**Computed minimum direct gap, effective electron mass and formation energy for a set of crystals that contain lithium**

Using Quantum ESPRESSO at the PBE level, we calculated the minimum direct gap, effective electron mass and formation energy of 13 crystals that contain lithium. The results are tabulated below.

```
crystal            structure  minimum direct gap (eV)  electron mass (mₑ)  formation energy (eV/atom)
LiAuS2                  C2/c                    0.632                 0.6                     −0.4400
Li4AsH                I4_1/a                    1.427                 0.3                     −0.5383
LiAuCl2                 P3m1                    1.247                 0.4                     −0.8692
Li8S3O                 Pm-3m                    3.034                 0.5                     −1.4018
LiScBi2O7                 C2                    0.825                 0.5                     −1.4947
LiAgF2                P4/mmm                    2.009                 0.5                     −1.7577
LiLaSn2O6             P4/mmm                    1.995                 0.2                     −1.9998
Li2AgF3             P6_3/mcm                    1.976                 0.7                     −2.2457
Li2MgSi2O6               R-3                    3.838                 0.4                     −2.3756
Li3PO4                  Pnma                    5.861                 0.6                     −2.4141
LiAlF4                  R-3m                    6.744                 0.6                     −3.0439
CaLiInF6               P-31c                    5.533                 0.7                     −3.0942
BaLiF3      cubic perovskite                    6.646                 0.6                     −3.4865
```

- Crystals with a higher formation energy generally have a smaller minimum direct gap, although the trend is not without exceptions.
- For Li8S3O and Li2AgF3 the pattern is reversed: Li8S3O has the higher formation energy (−1.4018 eV/atom vs −2.2457 eV/atom) but the larger minimum direct gap (3.034 eV vs 1.976 eV).
- The comparison of Li4AsH with LiScBi2O7 also runs counter to the trend. With −0.5383 eV/atom, Li4AsH has the higher formation energy (the value for LiScBi2O7 is −1.4947 eV/atom), but its minimum direct gap of 1.427 eV is larger than the 0.825 eV obtained for LiScBi2O7.
- LiAuS2 tops the table for formation energy with −0.4400 eV/atom, while BaLiF3 comes last with −3.4865 eV/atom.
- Averaged over the 5 crystals that contain fluorine, the formation energy is −2.7256 eV/atom. The remaining crystals average −1.4417 eV/atom.

These results say nothing about whether every crystal listed can actually be made. Some are known only as calculated structures.